Here we turn to 13 crystals of three elements. Their minimum direct gaps, as calculated with HSE06@PBE in GPAW, are listed in the table that follows. The starting point for these calculations was a set of structures already relaxed with PBEsol. Only the mean atomic mass stands apart from the calculated values, because it is determined by the formula.

\begin{tabular}{lrrr}
\hline
crystal & structure & mean atomic mass (u) & minimum direct gap (eV) \\
\hline
CaMg2Bi2 & P-3m1 & 101.33 & 1.168 \\
CaIn2P2 & P6\_3/mmc & 66.33 & 1.343 \\
YAlSe3 & Imma & 70.56 & 1.393 \\
Ga3As2P & P6\_3mc & 65.00 & 1.524 \\
Al2BP3 & Imm2 & 26.28 & 1.879 \\
Mg3Te2Se & P-3m1 & 67.85 & 2.197 \\
Mg5ZnSe6 & C2/m & 55.06 & 2.210 \\
MgZn5Te6 & Pmm2 & 93.07 & 2.281 \\
Li4HN & I4\_1/a & 7.13 & 3.498 \\
Ca2NCl & R-3m & 32.40 & 3.687 \\
Mg2CdO3 & Immm & 34.84 & 4.107 \\
TaHO3 & R-3 & 45.99 & 4.711 \\
LiAsO3 & R-3 & 25.97 & 5.691 \\
\hline
\end{tabular}

The table suggests that the mean atomic mass generally runs against the minimum direct gap: crystals whose minimum direct gap is larger mostly have a mean atomic mass that is lower. Looking closely, MgZn5Te6 and Ga3As2P do not fit the pattern. The minimum direct gap is 2.281 eV for MgZn5Te6 and 1.524 eV for Ga3As2P, while the mean atomic mass is 93.07 u for MgZn5Te6 and 65.00 u for Ga3As2P, so the mean atomic mass of MgZn5Te6 is higher. Splitting the table into the 3 crystals that contain oxygen and those that do not, we find mean values of the minimum direct gap of 4.836 eV and 2.118 eV respectively.